# Crystals that contain aluminium: calculated static permittivity, density and Poisson's ratio

For 10 crystals that contain aluminium, static permittivity, density and Poisson's ratio were computed using PBE in VASP, and the results are collected below.

```json
[
  {"crystal": "Al3BN4 (P-43m)", "static relative permittivity": 10, "density (g/cm³)": 3.269, "Poisson's ratio": 0.23},
  {"crystal": "Al5GaN6 (P31m)", "static relative permittivity": 9, "density (g/cm³)": 3.693, "Poisson's ratio": 0.24},
  {"crystal": "GaAlN2 (P3m1)", "static relative permittivity": 10, "density (g/cm³)": 4.623, "Poisson's ratio": 0.25},
  {"crystal": "Al2GaAs2P (I-4m2)", "static relative permittivity": 13, "density (g/cm³)": 3.719, "Poisson's ratio": 0.25},
  {"crystal": "Al2AsP (Cm)", "static relative permittivity": 11, "density (g/cm³)": 2.997, "Poisson's ratio": 0.26},
  {"crystal": "LaYScAlO6 (R3)", "static relative permittivity": 27, "density (g/cm³)": 5.458, "Poisson's ratio": 0.27},
  {"crystal": "Sc3AlGa2N6 (C2/m)", "static relative permittivity": 45, "density (g/cm³)": 5.109, "Poisson's ratio": 0.28},
  {"crystal": "AlAuO2 (R-3m)", "static relative permittivity": 13, "density (g/cm³)": 9.406, "Poisson's ratio": 0.32},
  {"crystal": "CdAl2O4 (spinel)", "static relative permittivity": 10, "density (g/cm³)": 5.025, "Poisson's ratio": 0.33},
  {"crystal": "ScAlCu2O4 (C2/m)", "static relative permittivity": 12, "density (g/cm³)": 4.665, "Poisson's ratio": 0.33}
]
```

Averaged over the 4 crystals that contain oxygen, the Poisson's ratio is 0.31, against 0.25 for the rest. Sorting by Poisson's ratio puts the crystals roughly, but not strictly, in order of rising density. ScAlCu2O4 and LaYScAlO6 go against this: ScAlCu2O4 has the higher Poisson's ratio (0.33 against 0.27), yet its density is lower, 4.665 g/cm³ against 5.458 g/cm³. A further exception: Al2AsP has the higher Poisson's ratio (0.26 against 0.24 for Al5GaN6), but its density (2.997 g/cm³) is lower than the 3.693 g/cm³ of Al5GaN6.